The table lists the maximum zone-centre phonon frequency without LO shift, mean nearest-neighbour distance, minimum direct gap and minimum optical phonon frequency of 12 crystals that contain sulfur, as calculated with PBEsol in Quantum ESPRESSO 7.5.

| crystal | max. phonon at Γ, no LO shift (cm⁻¹) | mean nearest-neighbour distance (Å) | minimum direct gap (eV) | min. optical phonon at Γ (cm⁻¹) |
|---|---|---|---|---|
| HgSO4 (F-43m) | 1103.44 | 1.5935 | 1.9 | -150.2 |
| BeS (NiAs type) | 596.98 | 2.2927 | 3.4 | -171.0 |
| BeCd3SeS3 (R3m) | 476.59 | 2.2942 | 1.5 | 50.2 |
| Zn3SeS2 (Imm2) | 326.56 | 2.3359 | 1.7 | 73.9 |
| CuSbS2 (P3m1) | 324.61 | 2.3374 | 0.4 | 53.9 |
| ZnHgS2 (R3m) | 324.99 | 2.3734 | 0.3 | 37.0 |
| Zn2HgSe2S (I-4m2) | 278.76 | 2.4308 | 0.4 | 27.5 |
| ZnCd2HgS4 (P-4m2) | 297.84 | 2.4572 | 0.6 | 25.5 |
| LaAlS3 (R-3c) | 383.67 | 2.4717 | 1.3 | 28.1 |
| K2PdS2 (Immm) | 323.22 | 2.7001 | 1.6 | 87.6 |
| KLaS2 (R-3m) | 239.30 | 2.9648 | 2.7 | 95.4 |
| Cs2HgS (Heusler) | 98.39 | 3.5735 | 1.9 | 45.9 |

The mean nearest-neighbour distance ranges from 1.5935 Å for HgSO4 to 3.5735 Å for Cs2HgS. Crystals with a larger mean nearest-neighbour distance tend to have a lower maximum zone-centre phonon frequency without LO shift. This tendency is not followed by LaAlS3 and CuSbS2. Although LaAlS3 has the larger mean nearest-neighbour distance (2.4717 Å against 2.3374 Å), its maximum zone-centre phonon frequency without LO shift is higher (383.67 cm⁻¹ against 324.61 cm⁻¹). A further exception is given by K2PdS2 and Zn2HgSe2S. The mean nearest-neighbour distance of K2PdS2 (2.7001 Å) is larger than that of Zn2HgSe2S (2.4308 Å), yet the maximum zone-centre phonon frequency without LO shift of K2PdS2 (323.22 cm⁻¹) is higher than that of Zn2HgSe2S (278.76 cm⁻¹). The phonon frequencies are tabulated with imaginary values given a negative sign. Any such value is to be read as a sign that the structure cannot remain stable in this form.